# Calculated mean nearest-neighbour distance and surface energy of films with (100) faces

In the table that follows, each of 7 films with (100) faces is listed with its mean nearest-neighbour distance and surface energy, as calculated in LAMMPS with MEAM.

```
crystal	crystal structure	film	mean nearest-neighbour distance (Å)	surface energy (J/m²)
Si3C(100)	Pmn2_1	6.7 Å	1.916	2.34
Fe3Co2Ni(100)	Cmmm	5.7 Å	2.436	2.28
MnFe6(100)	C2/m	8.9 Å	2.458	2.45
NiCu(100)	C2/m	8.1 Å	2.478	1.33
Cu5Pt(100)	C2/m	15.7 Å	2.550	1.26
NiPd(100)	C2/m	17.1 Å	2.575	1.47
CaMg(100)	Cmmm	7.8 Å	3.319	0.63
```

Broadly speaking, the crystals with a higher surface energy are those with a smaller mean nearest-neighbour distance, though the link is a tendency rather than a rule. One exception is MnFe6(100) compared with Si3C(100). Its surface energy of 2.45 J/m² exceeds the 2.34 J/m² of Si3C(100), while its mean nearest-neighbour distance of 2.458 Å is larger than the 1.916 Å of Si3C(100). The mean nearest-neighbour distance is largest for CaMg(100), at 3.319 Å, and smallest for Si3C(100), at 1.916 Å.